Worked example: density of states near the Fermi level and work function of films that contain germanium

For this exercise we take 9 films that contain germanium and tabulate their density of states near the Fermi level and work function, values that were calculated with PBE using PySCF. Before these calculations, the structures were relaxed with PBEsol, a different method.

| crystal | crystal structure | film | DOS within 0.2 eV of the Fermi level (states/eV per atom) | work function (eV) |
|---|---|---|---|---|
| WSiGe(100) | – | 8 Å, Ge at the surface | 0.54 | 4.858 |
| Re2SiGe(100) | P2_1 | 4.8 Å | 0.69 | 4.801 |
| Pt2SiGe(100) | Pmn2_1 | 3.6 Å | 0.50 | 4.726 |
| TaGe2Sb(11-20) | R3m | 7.3 Å | 0.43 | 4.525 |
| MoGe2(001) | I4/mmm | 16.4 Å | 0.49 | 4.525 |
| TaGeAs(0001) | – | 9 Å, As at the surface | 0.41 | 4.507 |
| PdPtGe2(010) | Pmn2_1 | 11.4 Å | 0.32 | 4.421 |
| Si2Ge3Pb(010) | Imm2 | 18.4 Å | 0.16 | 4.396 |
| PtGe2(010) | – | 12 Å, Ge at the surface | 0.44 | 4.351 |

The density of states near the Fermi level and the work function tend to rise together: where the density of states near the Fermi level is higher, the work function is usually larger too. One exception is PtGe2(010) compared with TaGeAs(0001). Its density of states near the Fermi level of 0.44 states/eV per atom exceeds the 0.41 states/eV per atom of TaGeAs(0001), while its work function of 4.351 eV is smaller than the 4.507 eV of TaGeAs(0001). Of all the crystals in the table, WSiGe(100) has the largest work function, 4.858 eV, and PtGe2(010) the smallest, 4.351 eV. For the 4 crystals that contain silicon, the work function averages 4.695 eV, whereas the remaining crystals have a mean of 4.466 eV.